# Crystals that contain indium: minimum direct gap, volume per atom, effective electron mass and effective hole mass

Values: minimum direct gap, volume per atom, effective electron mass and effective hole mass of 9 crystals that contain indium, obtained from mBEEF calculations run in VASP.

```
crystal,minimum direct gap (eV),volume per atom (Å³),electron mass (mₑ),hole mass (mₑ)
InBN2 (P-4m2),1.140,9.961,0.184,0.37
LaInSe3 (Pnma),1.315,27.148,0.617,0.48
YScIn2N4 (R3m),1.781,12.851,0.439,0.44
ScAlIn2N4 (P2/m),1.817,11.283,0.171,0.47
KInSe2 (R-3m),1.965,27.756,0.190,0.63
LuScIn2N4 (P2/m),2.455,12.555,0.220,0.42
InSbF6 (R-3),3.941,16.972,0.857,3.77
InAsF6 (R-3),4.170,15.882,0.840,4.09
InPF6 (R-3),5.358,15.087,0.773,3.88
```

Of all entries, KInSe2 has the largest volume per atom, at 27.756 Å³, while InBN2 has the smallest, at 9.961 Å³. The effective hole mass mostly rises with the volume per atom: a larger volume per atom tends to come with a larger effective hole mass. The trend fails for LaInSe3 against InPF6. With the larger volume per atom (27.148 Å³ against 15.087 Å³), LaInSe3 has the smaller effective hole mass (0.48 mₑ against 3.88 mₑ). The volume per atom grows steadily down the group: InPF6 15.087 Å³, InAsF6 15.882 Å³, InSbF6 16.972 Å³.